Longitudinal speed of sound, elastic constant C13, transverse speed of sound and elastic constant C12 for a set of crystals that contain sulfur

This table lists 7 crystals that contain sulfur with their longitudinal speed of sound, elastic constant C13, transverse speed of sound and elastic constant C12. All values were calculated with PET-OMAD-S in UPET.

| crystal | structure | longitudinal speed of sound (km/s) | C13 (GPa) | transverse speed of sound (km/s) | C12 (GPa) |
|---|---|---|---|---|---|
| SnSF2 | P4/mmm | 5.371 | 1 | 3.058 | 2 |
| GeSn2Se2S | P3m1 | 3.469 | 34 | 1.851 | 25 |
| Mg2SeS | P-4m2 | 5.013 | 45 | 2.270 | 31 |
| Cd3TeS2 | I-4m2 | 3.682 | 46 | 1.655 | 33 |
| La2S3 | P-3m1 | 4.036 | 43 | 1.866 | 57 |
| PtS | P4_2/mmc | 4.111 | 129 | 1.685 | 67 |
| La3Te2S | I4/mmm | 3.557 | 23 | 1.552 | 80 |

As a tendency, elastic constant C12 drops as transverse speed of sound grows. Entries with a higher transverse speed of sound generally show a lower elastic constant C12. Not every pair follows this. Mg2SeS has a higher transverse speed of sound than GeSn2Se2S, 2.270 km/s against 1.851 km/s, yet its elastic constant C12 is higher: 31 GPa against 25 GPa. GeSn2Se2S and La2S3 have nearly the same transverse speed of sound (1.851 km/s and 1.866 km/s) but clearly different elastic constant C12: 25 GPa against 57 GPa.